### Screening of crystals that contain yttrium: electronic permittivity and minimum direct gap

The table below lists the electronic permittivity and minimum direct gap of 10 crystals that contain yttrium, calculated with r2SCAN in the unnamed code. The mean atomic mass given in the table is not a calculated quantity. It follows directly from the chemical formula.

\begin{tabular}{lrrr}
\hline
crystal & electronic relative permittivity & minimum direct gap (eV) & mean atomic mass (u) \\
\hline
Y2ScAg3O6 (C2/m) & 4.86 & 2.79 & 53.5 \\
Y2InCu3O6 (C2/m) & 4.77 & 2.18 & 48.3 \\
YGa2N3 (Immm) & 8.47 & 1.41 & 45.1 \\
Y2Si2S7 (C2/m) & 5.43 & 2.31 & 41.7 \\
YScCO (P6\_3mc) & 7.66 & 1.61 & 40.5 \\
YAlGaN3 (P3m1) & 7.39 & 1.92 & 37.9 \\
NaYO2 (R-3m) & 3.35 & 5.16 & 36.0 \\
Y2Si2O7 (C2/m) & 3.06 & 5.46 & 31.5 \\
YV2AlO8 (I-4) & 5.06 & 2.46 & 28.8 \\
YScSi2O7 (C2) & 3.22 & 5.51 & 27.5 \\
\hline
\end{tabular}

In the majority of cases, the crystals of higher electronic permittivity are those of smaller minimum direct gap. YV2AlO8 and Y2InCu3O6 go against this tendency. YV2AlO8 has the higher electronic permittivity of the two (5.06 against 4.77). Yet its minimum direct gap is larger: 2.46 eV against 2.18 eV. With a minimum direct gap of 5.51 eV, YScSi2O7 stands at the top of the set. YGa2N3 stands at the bottom, with 1.41 eV.